### Point defects in crystals that contain sodium compared by maximum atomic spin moment and maximum gap near the Fermi level

For 10 point defects in crystals that contain sodium, the table gives maximum atomic spin moment and maximum gap near the Fermi level. The values come from r2SCAN calculations that I run in GPAW.

```
crystal	crystal structure	defect	max. spin moment of an atom (μB)	max. gap near the Fermi level (eV)
NaHS	P2_1/m	Na vacancy, cell of 35 atoms	0.1	4.046
NaHF2	I4/mcm	Na vacancy, cell of 31 atoms	0.1	8.221
Na2MgC2O6	R-3	Mg vacancy, cell of 43 atoms	0.1	5.279
NaNO2	Imm2	Na interstitial, cell of 33 atoms	0.1	2.349
Na3SbO4	P-43n	Ge-doped, cell of 32 atoms	0.1	2.888
Na3Sb	P6_3/mmc	Sn-doped, cell of 24 atoms	0.2	0.582
Na3AgS2	Ibam	S-on-Ag antisite, cell of 24 atoms	0.3	1.966
Na6AsPS8	P-4	As-on-S antisite (next to 1 P), cell of 32 atoms	0.3	0.644
Na2PdC2	P-3m1	C vacancy, cell of 29 atoms	0.3	0.474
Na4FeO4	P-1	12.5% Mg	3.9	0.628
```

The maximum gap near the Fermi level ranges from 0.474 eV for the C vacancy in Na2PdC2 up to 8.221 eV for the Na vacancy in NaHF2. The maximum atomic spin moment and the maximum gap near the Fermi level mostly run against each other. A larger maximum atomic spin moment usually comes with a smaller maximum gap near the Fermi level. Compare the S-on-Ag antisite in Na3AgS2 with Sn-doped Na3Sb. The maximum atomic spin moment is 0.3 μB for the S-on-Ag antisite in Na3AgS2 and 0.2 μB for Sn-doped Na3Sb. The maximum gap near the Fermi level is 1.966 eV and 0.582 eV. So the S-on-Ag antisite in Na3AgS2 has the larger maximum atomic spin moment and yet the larger maximum gap near the Fermi level.